For 10 crystals that contain tin we compute the formation energy and mean nearest-neighbour distance with PBE+D3(BJ) in VASP. The table gives the values.

```
crystal	formation energy (eV/atom)	mean nearest-neighbour distance (Å)
VSnTe4 (P-3m1)	-0.148	2.84
TaMo2SnSe8 (P-6m2)	-0.500	2.61
SiSnSe4 (P-3m1)	-0.310	2.60
Pt2SnSe6 (P-3m1)	-0.369	2.59
Mo2Sn2TeSe7 (Pm)	-0.333	2.59
TaSnSe2S2 (P3m1)	-0.536	2.58
NbWSn2S8 (Pmm2)	-0.508	2.47
W2Sn2SeS7 (Pm)	-0.389	2.41
SrSnO3 (P6_3mc)	-2.124	2.17
Al2CdSnO6 (P-3m1)	-2.070	1.92
```

The mean nearest-neighbour distance spans from 1.92 Å for Al2CdSnO6 to 2.84 Å for VSnTe4. The table shows a tendency for the mean nearest-neighbour distance to increase with the formation energy. A case that does not fit is the comparison of Mo2Sn2TeSe7 (formation energy -0.333 eV/atom, mean nearest-neighbour distance 2.59 Å) with TaMo2SnSe8 (formation energy -0.500 eV/atom, mean nearest-neighbour distance 2.61 Å), where the higher formation energy is accompanied by a smaller mean nearest-neighbour distance. A further exception appears for W2Sn2SeS7 and TaSnSe2S2. Although W2Sn2SeS7 has the higher formation energy, with -0.389 eV/atom against -0.536 eV/atom for TaSnSe2S2, the calculation gives W2Sn2SeS7 a mean nearest-neighbour distance of 2.41 Å, which is smaller than the 2.58 Å of TaSnSe2S2.